**Crystals of space group R3m that contain oxygen and their calculated band gaps**

The table lists the band gaps of 9 crystals of space group R3m that contain oxygen, calculated with PW91 in GPAW. Geometries were taken from a prior relaxation with PBEsol. Unlike the other quantities, the mean atomic mass is obtained from the formula rather than from the calculations.

| crystal | band gap (eV) | mean atomic mass (u) |
|---|---|---|
| LuScO3 | 2.869 | 53.6 |
| ZnAlInO4 | 1.904 | 38.7 |
| Mg2SeSO2 | 0.000 | 31.9 |
| GaInCdO4 | 0.761 | 51.6 |
| MgGaInO4 | 2.177 | 39.0 |
| Sr2SeSO2 | 0.603 | 53.0 |
| LaLuCO | 0.000 | 85.5 |
| GaInCuO4 | 0.000 | 44.6 |
| ZrTiPb2O6 | 2.505 | 64.9 |

With almost equal mean atomic mass, 53.6 u for LuScO3 and 53.0 u for Sr2SeSO2, the two crystals still differ markedly in band gap, at 2.869 eV and 0.603 eV. No clear relation between mean atomic mass and band gap is apparent in this table.